## Crystals that contain zinc: calculated density and mean nearest-neighbour distance

This table collects calculated density and mean nearest-neighbour distance for 17 crystals that contain zinc, obtained with PBEsol in VASP. The mean atomic mass is fixed by the formula of each crystal.

```
crystal,structure,density (g/cm³),mean nearest-neighbour distance (Å),mean atomic mass (u)
Mg3ZnC4N8,C2,2.27,1.43,18.6
Na2ZnSiO4,C222_1,3.30,1.84,25.4
Zn3Si2GeP6,P31m,3.68,2.26,42.6
Mg3Zn3Te2Se4,Cm,4.43,2.51,70.0
CdZnS2,Cm,4.59,2.37,60.5
MgZn2O3,Cmc2_1,4.74,1.97,33.8
Li4ZnAg2Ge,R3m,5.36,2.64,47.7
Sr3Zn6Sb3As2P,P31m,5.58,2.66,80.1
Zn3CdO4,Pm,6.02,1.99,46.6
ScZn5,P6/mmm,6.67,2.60,62.0
TaZn2AlO6,Fm-3m,6.67,2.01,43.5
ZnHg4Te5,P1,7.54,2.75,150.6
LaZnNi4,P-6m2,8.53,2.50,73.2
TiTaZnSi,Fmmm,9.04,2.73,80.6
HfTiZnPd,P4mm,10.16,2.73,99.5
HfZnCdPd,Pmmm,11.15,2.79,115.7
Zn3Pt3Ge2,Pm,12.33,2.54,115.8
```

Crystals with a larger mean nearest-neighbour distance tend to have a higher mean atomic mass. Compared with LaZnNi4, Li4ZnAg2Ge goes against the tendency. Its mean nearest-neighbour distance is larger (2.64 Å against 2.50 Å), but its mean atomic mass is lower (47.7 u against 73.2 u). Among these crystals, the mean nearest-neighbour distance is largest for HfZnCdPd (2.79 Å) and smallest for Mg3ZnC4N8 (1.43 Å). ZnHg4Te5 and TiTaZnSi have nearly the same mean nearest-neighbour distance (2.75 Å and 2.73 Å) but clearly different mean atomic masses (150.6 u and 80.6 u).